### A survey of crystals that contain silver: computed net spin moment per atom and Fermi velocity

The following table reports calculated values of the net spin moment per atom and Fermi velocity for 6 crystals that contain silver, obtained at the WC level in GPAW. Before these calculations, all structures were relaxed using PBE.

<table>
<tr><th>crystal</th><th>structure</th><th>net moment per atom (μB)</th><th>mean Fermi velocity (×10⁵ m/s)</th></tr>
<tr><td>AlCoAgPt</td><td>P4mm</td><td>0.297</td><td>2.694</td></tr>
<tr><td>CoAg2Pb</td><td>Heusler</td><td>0.421</td><td>2.722</td></tr>
<tr><td>CoAg</td><td>WC type</td><td>0.872</td><td>3.130</td></tr>
<tr><td>AlCoAg2</td><td>Heusler</td><td>0.328</td><td>2.676</td></tr>
<tr><td>Co2NiAg</td><td>P4mm</td><td>0.969</td><td>2.851</td></tr>
<tr><td>FeCoAgPb</td><td>F-43m</td><td>1.082</td><td>2.944</td></tr>
</table>

On the whole, the Fermi velocity and the net spin moment per atom rise together: where the Fermi velocity is higher, the net spin moment per atom is usually larger too. One departure from the trend concerns AlCoAgPt and AlCoAg2. Although the Fermi velocity of AlCoAgPt is higher, at 2.694 ×10⁵ m/s compared with 2.676 ×10⁵ m/s, its net spin moment per atom is smaller, 0.297 μB against 0.328 μB.